**Crystals of space group C2/m that contain selenium: density and mean nearest-neighbour distance**

Each row gives one of 12 crystals of space group C2/m that contain selenium. The columns hold the density and mean nearest-neighbour distance, as calculated with LDA in SIESTA 5.4.2.

| crystal | density (g/cm³) | mean nearest-neighbour distance (Å) |
|---|---|---|
| W2Te3Se | 9.870 | 2.63 |
| Ge4Te3Se | 6.349 | 2.87 |
| Ti3SiSe8 | 5.387 | 2.49 |
| RhAsSe3 | 6.262 | 2.48 |
| Ge4TeSeS2 | 5.473 | 2.73 |
| PtSeS | 9.291 | 2.43 |
| Bi4Te4SeS | 7.818 | 3.03 |
| ZrHfTe2Se2 | 7.377 | 2.70 |
| PtSn3Se8 | 6.873 | 2.65 |
| V3Se4 | 6.487 | 2.46 |
| Hf3SiSe8 | 7.221 | 2.55 |
| InSe | 6.533 | 2.67 |

No clear link between mean nearest-neighbour distance and density appears here. Of all entries, Bi4Te4SeS shows the largest mean nearest-neighbour distance (3.03 Å). The smallest mean nearest-neighbour distance belongs to PtSeS (2.43 Å).